For 20 point defects in crystals that contain antimony, the table gives maximum gap near the Fermi level and change in volume per atom as calculated with r2SCAN+D3(BJ) in VASP 6.6.1.

```
crystal      crystal structure                      defect  max. gap near the Fermi level (eV)  change in volume (%)
Sb2Te3                    R-3m  Bi-doped, cell of 35 atoms                                 0.2                −0.949
Sb6Te8Se                    Cm                    12.5% As                                 0.3                −4.130
BiSbTe2Se                 P2/m                     12.5% I                                 0.3                 1.745
Sb4Te5Se                   R3m   P-doped, cell of 40 atoms                                 0.3                −1.731
BiSb3Te6                   R3m  As-doped, cell of 30 atoms                                 0.3                −2.185
Bi2Sb4Te9                P-3m1                     3.7% As                                 0.4                −1.238
Bi5SbTe5Se4               P3m1                     8.33% I                                 0.4                 2.031
Bi3SbTe6                   R3m                    5.56% As                                 0.4                −2.129
BiSbTe3                    R3m                      25% Pb                                 0.4                −1.300
Sb2TeSe2                   R3m                    14.3% Bi                                 0.4                 0.213
InSbTe2Se                  R3m  As-doped, cell of 35 atoms                                 0.5                −0.849
SbI3Cl8                    P-1                    16.7% Se                                 0.5                 0.630
BiSbTeSe2                  R3m                    14.3% Ti                                 0.7                −0.773
BiSbSe3                   Pnma                      25% Sn                                 0.7                −0.638
Sb2Se3                    Pnma                    4.17% As                                 0.9                −0.431
Sb4Se3S3                P2_1/m                    12.5% Cd                                 0.9                −2.063
SbSeI                     Pnma                    8.33% Te                                 1.1                −0.186
SbSI                      Pnma  Se-doped, cell of 24 atoms                                 1.4                −1.251
SbBr3                      R-3  Sn-doped, cell of 32 atoms                                 1.7                −2.292
SbI3                       R-3  Se-doped, cell of 32 atoms                                 2.3                −1.860
```

No clear link between change in volume per atom and maximum gap near the Fermi level appears in these data. The change in volume per atom hardly differs between Bi2Sb4Te9 with 3.7% As (−1.238 %) and Se-doped SbSI (−1.251 %), while the maximum gap near the Fermi level does (0.4 eV against 1.4 eV). The change in volume per atom is largest for Bi5SbTe5Se4 with 8.33% I and smallest for Sb6Te8Se with 12.5% As, at 2.031 % and −4.130 %.